Table of calculated maximum zone-centre phonon frequency without LO shift and mean nearest-neighbour distance: crystals of three elements

Below are 8 crystals of three elements, each with its maximum zone-centre phonon frequency without LO shift and mean nearest-neighbour distance as calculated with SevenNet-l3i5 in SevenNet.

| crystal | structure | max. phonon at Γ, no LO shift (cm⁻¹) | mean nearest-neighbour distance (Å) |
|---|---|---|---|
| InAuSe2 | R-3m | 124.69 | 2.83 |
| Sr2Cd5Cu5 | P-6m2 | 208.05 | 2.77 |
| TlBiS2 | R-3m | 225.40 | 2.95 |
| Cd2PbS3 | Imm2 | 249.85 | 2.62 |
| Na6SiO | P-6m2 | 311.11 | 2.68 |
| In2AsP | Pm | 317.55 | 2.61 |
| Zr2CN | R-3m | 552.81 | 2.33 |
| LiAu7O4 | C2/m | 652.26 | 1.99 |

LiAu7O4 marks the lower end of the mean nearest-neighbour distance values with 1.99 Å, and TlBiS2 the upper end with 2.95 Å. Where the maximum zone-centre phonon frequency without LO shift is higher, the mean nearest-neighbour distance is mostly smaller. TlBiS2 departs from this tendency: its maximum zone-centre phonon frequency without LO shift is higher than that of InAuSe2 (225.40 cm⁻¹ against 124.69 cm⁻¹), yet its mean nearest-neighbour distance is larger (2.95 Å against 2.83 Å).